**Calculated elastic constant C11, Young's modulus, elastic constant C12 and lattice parameter a for crystals of the Cu3Au type**

For 13 crystals of the Cu3Au type we calculated the elastic constant C11, Young's modulus, elastic constant C12 and lattice parameter a with MACE-MPA-0 in MACE 0.3.16, and the table collects those values.

| crystal | C11 (GPa) | Young's modulus (GPa) | C12 (GPa) | a (Å) |
|---|---|---|---|---|
| GaNi3 | 218.90 | 191 | 140.46 | 3.5807 |
| NbCo3 | 335.39 | 279 | 185.28 | 3.6506 |
| NbRh3 | 411.80 | 350 | 191.39 | 3.9110 |
| NbIr3 | 607.45 | 514 | 258.98 | 3.9325 |
| CdPt3 | 220.64 | 156 | 145.72 | 4.0391 |
| Al3Ag | 112.05 | 32 | 61.61 | 4.0563 |
| Cd3Pd | 95.86 | 63 | 68.39 | 4.2582 |
| YGa3 | 107.31 | 100 | 40.14 | 4.2835 |
| SrGa3 | 58.54 | 56 | 22.34 | 4.5481 |
| CeZr3 | 80.33 | 53 | 66.79 | 4.6070 |
| AuSn3 | 66.21 | 11 | 64.39 | 4.6425 |
| YIn3 | 88.90 | 80 | 37.41 | 4.6493 |
| LaIn3 | 80.01 | 76 | 32.20 | 4.7931 |

For Young's modulus, the two ends are NbIr3 at 514 GPa and AuSn3 at 11 GPa. So elastic constant C11 and Young's modulus tend to rise together, and a higher elastic constant C11 generally means a higher Young's modulus. Against the trend, Al3Ag has a higher elastic constant C11 than LaIn3, 112.05 GPa against 80.01 GPa, and a Young's modulus that is lower, 32 GPa against 76 GPa. Now follow one series down a group of the periodic table: NbCo3 279 GPa, NbRh3 350 GPa, NbIr3 514 GPa. The Young's modulus goes up at each step. Take the 3 crystals that contain niobium. Their mean Young's modulus is 381 GPa. For the remaining crystals it's 82 GPa.